**Aluminium vacancies and their calculated outward shift of the neighbours, maximum shift of a host atom and defect formation energy**

Calculated values of the outward shift of the neighbours, maximum shift of a host atom and defect formation energy for 8 aluminium vacancies are summarized below. The calculations used PET-OMat-S as implemented in UPET.

```
crystal    crystal structure                                                      defect  mean outward shift of neighbours (Å)  max. shift of a host atom (Å)  defect formation energy (eV)
AlInAs2               Pmn2_1                                Al vacancy, cell of 31 atoms                                -0.224                            0.5                          3.62
GaAlN2                    Cm                  Al vacancy (site 1 of 3), cell of 35 atoms                                 0.216                            0.2                          9.20
Zr2AlC              P6_3/mmc                                Al vacancy, cell of 31 atoms                                -0.007                            0.0                          2.29
YAlPd                  P-62m                                Al vacancy, cell of 26 atoms                                 0.017                            0.2                          1.62
AlIn2SbP2               Imm2                                Al vacancy, cell of 29 atoms                                -0.260                            0.5                          2.44
Al6SbAs5                P3m1                  Al vacancy (site 4 of 6), cell of 35 atoms                                -0.202                            0.5                          3.18
GaAlAs2                   Cm                  Al vacancy (site 1 of 3), cell of 23 atoms                                -0.105                            0.3                          3.53
Al8CdCu3                Cmmm  Al vacancy (next to 6 Al, 1 Cd and 3 Cu), cell of 23 atoms                                -0.221                            2.2                          0.77
```

The largest outward shift of the neighbours in the table belongs to the Al vacancy in GaAlN2 (0.216 Å), and the smallest to the Al vacancy in AlIn2SbP2 (-0.260 Å). A larger outward shift of the neighbours is mostly accompanied by a smaller maximum shift of a host atom in this set, though not in every case. Compared with the Al vacancy in AlIn2SbP2, the Al vacancy in Al8CdCu3 has a larger outward shift of the neighbours (-0.221 Å versus -0.260 Å) but a maximum shift of a host atom that is larger (2.2 Å versus 0.5 Å), contrary to the general tendency. A similar outward shift of the neighbours does not imply a similar maximum shift of a host atom, as the Al vacancy in AlInAs2 and the Al vacancy in Al8CdCu3 show: -0.224 Å and -0.221 Å in outward shift of the neighbours, but 0.5 Å and 2.2 Å in maximum shift of a host atom.

The energies of the defects, which are neutral, are calculated for exchange of atoms with the pure elements.